Calculated minimum direct gaps of crystals of space group Pm that contain nitrogen

The table lists the minimum direct gaps of 10 crystals of space group Pm that contain nitrogen, calculated with WC in SIESTA. The structures used here are those obtained by relaxation with PBE. Unlike the other columns, the mean atomic mass requires no calculation, only the formula.

```
crystal	minimum direct gap (eV)	mean atomic mass (u)
AlGaIn2N4	0.828	48
Si2PbN4	0.831	46
HfSi2N4	2.426	42
HfSi3GeSnN8	2.014	40
Al2GaInN4	1.620	37
SiGe5N8	2.241	36
ZrSi2N4	2.154	29
Si2GeN4	3.626	26
ZrSi5N8	2.560	25
Al2BAsN4	2.376	24
```

No crystal in the table exceeds the minimum direct gap of Si2GeN4, which is 3.626 eV. None falls below that of AlGaIn2N4, which is 0.828 eV. The mean atomic mass and the minimum direct gap broadly move in opposite directions across the table. HfSi2N4 and ZrSi2N4 depart from this. HfSi2N4 has the higher mean atomic mass (42 u against 29 u), yet its minimum direct gap is larger (2.426 eV against 2.154 eV). Si2GeN4 and Al2BAsN4 form a further exception. Although Si2GeN4 has a higher mean atomic mass (26 u, compared with 24 u for Al2BAsN4), its minimum direct gap is larger: 3.626 eV, compared with 2.376 eV. Crystals that contain germanium, 3 in number, show a mean minimum direct gap of 2.627 eV, while the others show 1.828 eV.